Crystals of three elements and their band gap, effective hole mass and effective electron mass

Listed here are 21 crystals of three elements with their band gap, effective hole mass and effective electron mass, each obtained from an r2SCAN calculation in GPAW 26.7.0. These results rest on structures relaxed earlier with rev-vdW-DF2.

| crystal | structure | band gap (eV) | hole mass (mₑ) | electron mass (mₑ) |
|---|---|---|---|---|
| GeSnS2 | P4/nmm | 0.3 | 0.419 | 0.31 |
| Sn2SeS | Pmc2_1 | 0.8 | 0.613 | 0.21 |
| Lu2Ge2Te5 | P-3m1 | 0.9 | 0.771 | 0.60 |
| Ge2SeS | P2_1/m | 1.1 | 0.453 | 0.26 |
| MgGe3O4 | Amm2 | 1.6 | 1.365 | 0.41 |
| Pb4TeSe3 | P4mm | 0.5 | 0.169 | 0.20 |
| GeSnO2 | Cmc2_1 | 1.8 | 0.954 | 0.44 |
| SnPbI4 | P2/m | 2.2 | 0.812 | 0.34 |
| GeBi4Te7 | P-3m1 | 0.6 | 0.084 | 0.13 |
| SnPbBr4 | P2/m | 2.3 | 0.985 | 0.42 |
| Ge4SeS3 | Pm | 1.1 | 0.467 | 0.26 |
| SnPbCl4 | P2/m | 2.5 | 1.266 | 0.55 |
| Sc2Ge2S5 | P-3m1 | 1.1 | 0.378 | 0.43 |
| LiAsO2 | P4mm | 1.5 | 1.255 | 0.46 |
| MoTeSe | Pm | 0.8 | 1.515 | 0.67 |
| LiPO2 | P4mm | 0.9 | 0.924 | 0.56 |
| LiSbO2 | P4mm | 1.6 | 0.997 | 0.59 |
| Y2Ge2Te5 | P-3m1 | 1.0 | 0.914 | 0.61 |
| CrMoSe4 | P-6m2 | 0.4 | 1.378 | 1.41 |
| LiBiO2 | P4mm | 1.8 | 0.854 | 0.50 |
| PtSn3Se8 | C2/m | 0.6 | 0.323 | 0.36 |

The largest effective hole mass in the table belongs to MoTeSe, at 1.515 mₑ, and the smallest to GeBi4Te7, at 0.084 mₑ. Looking across the table, effective hole mass and effective electron mass tend to rise together, although the trend is not strict. Against this trend, MgGe3O4 has a larger effective hole mass than Lu2Ge2Te5 (1.365 mₑ and 0.771 mₑ), but its effective electron mass of 0.41 mₑ is smaller than the 0.60 mₑ of Lu2Ge2Te5. Sn2SeS and PtSn3Se8 also go against the tendency. Although the effective hole mass of Sn2SeS is larger (0.613 mₑ against 0.323 mₑ), its effective electron mass of 0.21 mₑ is smaller than the 0.36 mₑ found for PtSn3Se8.